The following values are calculated, not measured: density, maximum zone-centre phonon frequency without LO shift, minimum optical phonon frequency and mean nearest-neighbour distance for 9 crystals of space group P-6m2 that contain antimony, obtained with PET-OMat-S in UPET 0.3.1.

```
crystal,density (g/cm³),"max. phonon at Γ, no LO shift (cm⁻¹)",min. optical phonon at Γ (cm⁻¹),mean nearest-neighbour distance (Å)
Li6SbN,2.5,569,-204.56,2.25
Mg2SbBr,3.4,232,25.38,2.87
La2BeSb2Te,4.7,728,22.86,2.77
Al2AgSn2Sb,6.2,216,-69.51,2.92
Mn2CdSb,6.8,200,65.89,2.76
ScTaSbP,7.9,375,73.17,2.62
SrPtSb,8.1,176,42.12,2.92
Cr2BiSb,8.3,229,104.18,2.78
Au3Sb,14.6,131,34.16,2.92
```

The density ranges from 2.5 g/cm³ for Li6SbN to 14.6 g/cm³ for Au3Sb. On the whole, the minimum optical phonon frequency follows the density: where the density is higher, the minimum optical phonon frequency is usually higher too.

This does not hold for Au3Sb and ScTaSbP. Although the density of Au3Sb is higher (14.6 g/cm³ compared with 7.9 g/cm³), its minimum optical phonon frequency is lower (34.16 cm⁻¹ compared with 73.17 cm⁻¹). A comparison of Al2AgSn2Sb with Mg2SbBr also runs against the trend. With 6.2 g/cm³ against 3.4 g/cm³, Al2AgSn2Sb has the higher density, but its minimum optical phonon frequency of −69.51 cm⁻¹ is lower than that of Mg2SbBr, which is 25.38 cm⁻¹.

In the table above, negative phonon frequencies denote imaginary frequencies. An imaginary frequency indicates that the structure is not stable in this form.